Calculated density of states near the Fermi level and mean nearest-neighbour distance of crystals that contain oxygen

In the table, 8 crystals that contain oxygen appear with their density of states near the Fermi level and mean nearest-neighbour distance. Each value was calculated with PBE in VASP.

\begin{tabular}{lrr}
\hline
crystal & DOS within 0.2 eV of the Fermi level (states/eV per atom) & mean nearest-neighbour distance (Å) \\
\hline
FePbO2 (P4/mmm) & 0.6 & 2.1423 \\
CdSnO2 (P4/mmm) & 0.1 & 2.4604 \\
RuPb2O4 (I4/mmm) & 0.5 & 2.1442 \\
HfTaO4 (Cmmm) & 0.4 & 2.0616 \\
Zr4HfC2O3 (R-3m) & 0.4 & 2.2760 \\
ZrHf3C3O (Pmmm) & 0.2 & 2.2872 \\
Ca2Cu3O5 (Immm) & 0.4 & 2.0538 \\
Ag2PtO2 (R-3m) & 0.3 & 2.3835 \\
\hline
\end{tabular}

- Crystals with a higher density of states near the Fermi level mostly had a smaller mean nearest-neighbour distance, though the tendency was not strict.
- This did not hold for FePbO2 and Ca2Cu3O5. Although the density of states near the Fermi level was higher for FePbO2 (0.6 states/eV per atom) than for Ca2Cu3O5 (0.4 states/eV per atom), the mean nearest-neighbour distance of FePbO2 (2.1423 Å) was larger than that of Ca2Cu3O5 (2.0538 Å).
- Of all entries, FePbO2 had the highest density of states near the Fermi level (0.6 states/eV per atom) and CdSnO2 the lowest density of states near the Fermi level (0.1 states/eV per atom).